**Substitution energy and change in volume per atom of molybdenum-doped crystals**

Calculations with PET-OMat-S in UPET were carried out for 14 molybdenum-doped crystals, and the resulting substitution energy and change in volume per atom are collected in the table.

```
crystal,crystal structure,defect,substitution energy (eV),change in volume (%)
TaNbC2,P-6m2,"Mo-doped, cell of 32 atoms",0.773,-0.64
Cu,fcc,"Mo-doped, cell of 27 atoms",1.937,2.01
CoSi2,fluorite,"Mo-doped, cell of 24 atoms",1.675,3.40
TaRe,Cmmm,"Mo-doped, cell of 32 atoms",-0.048,0.15
Cr,bcc,"Mo-doped, cell of 32 atoms",0.411,1.28
Cr23C6,Fm-3m,"Mo-doped, cell of 29 atoms",0.723,1.74
TaSi2,P6_422,"Mo-doped, cell of 27 atoms",0.068,-0.93
TiN,I4/mmm,"Mo-doped, +2.25% biaxial strain in the (001) plane, cell of 32 atoms",2.951,0.20
HfZn2,cubic Laves,"Mo-doped, cell of 24 atoms",0.575,-2.03
Fe2Ni,I4/mmm,"Mo-doped, −2% biaxial strain in the (001) plane, cell of 27 atoms",0.415,0.76
Rh,fcc,"Mo-doped, cell of 27 atoms",-1.236,0.34
AlRu,CsCl type,"Mo-doped, cell of 32 atoms",1.003,1.18
TiTa2WSi4,Pmm2,"Mo-doped, cell of 32 atoms",0.044,-0.31
InP,zinc blende,"Mo-doped, cell of 32 atoms",1.854,-1.08
```

In this set of crystals, change in volume per atom and substitution energy do not appear to be related in any clear way. In terms of substitution energy, Mo-doped TiN comes out on top with 2.951 eV, and Mo-doped Rh at the bottom with -1.236 eV.